We calculated the band gaps for 20 crystals of space group R3 that contain oxygen with WC in GPAW. The results are given in the table. The calculations started from structures that had been relaxed with PBEsol. The mean atomic mass in the table was not a result of the calculations but followed directly from the formula.

| crystal | mean atomic mass (u) | band gap (eV) |
|---|---|---|
| Al2FeRuO6 | 30.7 | 0.000 |
| FeRuBi2O6 | 67.1 | 0.000 |
| LiTa2AgO6 | 57.3 | 2.158 |
| GaFeSb2O6 | 46.5 | 0.682 |
| LaInNi2O6 | 46.7 | 0.000 |
| NaLiTa2O6 | 48.8 | 3.298 |
| ScTiRuBiO6 | 49.9 | 1.080 |
| In2FeRuO6 | 48.3 | 0.000 |
| ScTi2FeO6 | 29.3 | 0.000 |
| KLiBi2O6 | 56.0 | 0.337 |
| ScAlGa2O6 | 30.7 | 3.623 |
| LiTa2CuO6 | 52.8 | 1.142 |
| ScGa3O6 | 35.0 | 3.317 |
| TiAl3O6 | 22.5 | 0.000 |
| MgZnGe2O6 | 33.1 | 2.850 |
| LiTa2AuO6 | 66.2 | 1.616 |
| LiAgBi2O6 | 62.9 | 0.000 |
| Ti3InO6 | 35.4 | 0.000 |
| InCo3O6 | 38.8 | 0.448 |
| ScAlIn2O6 | 39.8 | 2.514 |

Along the series LiTa2CuO6 1.142 eV, LiTa2AgO6 2.158 eV, LiTa2AuO6 1.616 eV, where one element moved down its group, the band gap showed no steady trend. The band gap did not follow the mean atomic mass in any clear way here. Although their mean atomic masses were close (67.1 u for FeRuBi2O6, 66.2 u for LiTa2AuO6), the band gaps differed clearly: 0.000 eV against 1.616 eV. For the 3 entries that contain gallium, the mean band gap came to 2.541 eV, whereas the other entries gave 0.908 eV.

The band gaps here came from WC, which usually gives values below those measured. Calculations of this kind did not show whether all of these crystals can be made, and some of them exist only on paper.